## Summary of volume per atom and minimum optical phonon frequency for crystals that contain sulfur

Using UPET 0.3.1 with PET-OMAD-S, we calculated the volume per atom and minimum optical phonon frequency of 10 crystals that contain sulfur. The table summarizes the values.

```
crystal	structure	volume per atom (Å³)	min. optical phonon at Γ (cm⁻¹)
Li2CuPS4	I-4	18.219	83
AlInS3	P6_3/mmc	20.425	-37
Na3LiS4	P-6m2	20.515	-41
Zn7CdTe2S6	P3m1	21.973	24
Cd2SnPb2S5	R3m	22.752	39
MgCd2S3	Imm2	23.955	51
Cd4HgS5	P3m1	24.863	15
Cd3SeS2	P3m1	25.841	31
ScCdSbS4	I-4	26.426	10
CdPbS2	R3m	29.162	18
```

At the upper end of the volume per atom values is CdPbS2, with 29.162 Å³. At the lower end is Li2CuPS4, with 18.219 Å³. There is no clear connection between the minimum optical phonon frequency and the volume per atom of these crystals. Of the crystals in the table, 7 contain cadmium. Their mean volume per atom is 24.996 Å³, while the remaining crystals average 19.720 Å³.

Negative values in the phonon frequency table are the usual way of listing imaginary frequencies. Any such entry means the structure, as given, is not stable.